The effective electron mass, effective hole mass and volume per atom shown here for 6 crystals of two elements were obtained by calculation, with r2SCAN+rVV10 as the method and VASP as the program.

```
crystal	structure	electron mass (mₑ)	hole mass (mₑ)	volume per atom (Å³)
Bi2Te3	R-3m	0.121	0.17	35.11
GeO2	Pbcn	0.238	0.92	9.20
B2S3	P3_121	1.606	2.26	17.71
Si5Sn	P2_1/m	0.265	0.24	22.14
MnSe	rock salt	0.942	0.30	19.65
SiGe	Cm	0.268	0.16	21.30
```

On the whole, crystals with a larger effective hole mass have a smaller volume per atom, though there are exceptions. The tendency does not always hold. For Bi2Te3 the effective hole mass is 0.17 mₑ, for SiGe it is 0.16 mₑ. The volume per atom of Bi2Te3 is 35.11 Å³, which is larger than the 21.30 Å³ of SiGe.